Volume per atom and maximum atomic spin moment, calculated with LDA in Quantum ESPRESSO, for 11 crystals that contain sulfur. Values are below.

```
crystal        structure  volume per atom (Å³)  max. spin moment of an atom (μB)
MnCd4S5              R3m                 23.17                             3.987
Mn3SeS2             Immm                 14.74                             3.312
MnS            rock salt                 13.79                             3.183
Cr3Ag3Te3Se2S         Cm                 20.93                             2.625
Cr3Ag3Te3SeS2         Cm                 20.41                             2.612
CrAgTeS              R3m                 19.95                             2.580
LiCrS2             P-3m1                 14.62                             2.572
SrFeSO2           P4/mmm                 13.35                             2.568
VMnS4               Cmmm                 15.56                             1.270
MnS2                Pa-3                 13.08                             0.986
LiFeS2             P-3m1                 13.27                             0.856
```

Volume per atom and maximum atomic spin moment tend to rise together here. There are exceptions. Compare Cr3Ag3Te3SeS2 and Mn3SeS2. Cr3Ag3Te3SeS2 has the larger volume per atom, 20.41 Å³ against 14.74 Å³. But its maximum atomic spin moment is smaller, 2.612 μB against 3.312 μB. SrFeSO2 and LiFeS2 have nearly the same volume per atom (13.35 Å³ and 13.27 Å³). Their maximum atomic spin moments differ clearly: 2.568 μB and 0.856 μB. Largest value of maximum atomic spin moment is for MnCd4S5 (3.987 μB). Smallest is for LiFeS2 (0.856 μB).